## Density and volume per atom computed for crystals of space group Fd-3m

Listed below are the density and volume per atom of 15 crystals of space group Fd-3m, as calculated using PBE and the VASP code. The values of the mean atomic mass derive from the formula of each crystal, not from the calculations.

```
crystal  mean atomic mass (u)  density (g/cm³)  volume per atom (Å³)
Be                          9             1.83                  8.17
C                          12             1.51                 13.23
BeS                        21             2.61                 13.07
GaB                        40             5.23                 12.79
FeSi                       42             5.92                 11.78
LaScF2                     55             3.63                 25.36
Zn4O                       56             6.17                 14.95
TeF                        73             6.57                 18.53
MoBr                       88             7.92                 18.43
CsV                        92             3.87                 39.48
CrRe                      119            14.68                 13.47
BaNd                      141             5.13                 45.56
AgW                       146            14.36                 16.87
NdHf                      161             9.77                 27.42
Ta                        181            15.91                 18.89
```

Of all entries, BaNd shows the largest volume per atom, 45.56 Å³, and Be the smallest, 8.17 Å³. There is a tendency for the volume per atom to increase along with the mean atomic mass: crystals with a higher mean atomic mass mostly have a larger volume per atom. One departure from the trend involves CrRe and LaScF2: CrRe has the higher mean atomic mass of the two (119 u versus 55 u) but the smaller volume per atom (13.47 Å³ versus 25.36 Å³).